The table lists the shear modulus and elastic constant C44 of 9 crystals of two elements, calculated at the PET-OMAD-S level with UPET.

| crystal | structure | shear modulus (GPa) | C44 (GPa) |
|---|---|---|---|
| Ta2Nb | CdI2 type | 30.39 | 34.70 |
| Be2B | antifluorite | 134.71 | 161.62 |
| SrSi2 | R-3m | 39.42 | 40.76 |
| YN | rock salt | 121.40 | 116.40 |
| Al3Co | P4/mmm | 39.89 | 15.14 |
| ZnS | P6_3mc | 34.27 | 29.60 |
| Al3Ag | Cu3Au type | 33.16 | 37.37 |
| MgBe3 | P-6m2 | 62.34 | 81.71 |
| Nb3C2 | P4/mbm | 130.43 | 120.96 |

With some exceptions, the crystals with a higher elastic constant C44 also show a higher shear modulus. One departure from the trend concerns Al3Ag and Al3Co: the elastic constant C44 of Al3Ag is higher (37.37 GPa versus 15.14 GPa), yet its shear modulus (33.16 GPa) is lower than that of Al3Co (39.89 GPa). The highest elastic constant C44 in the table, 161.62 GPa, belongs to Be2B, and the lowest, 15.14 GPa, to Al3Co.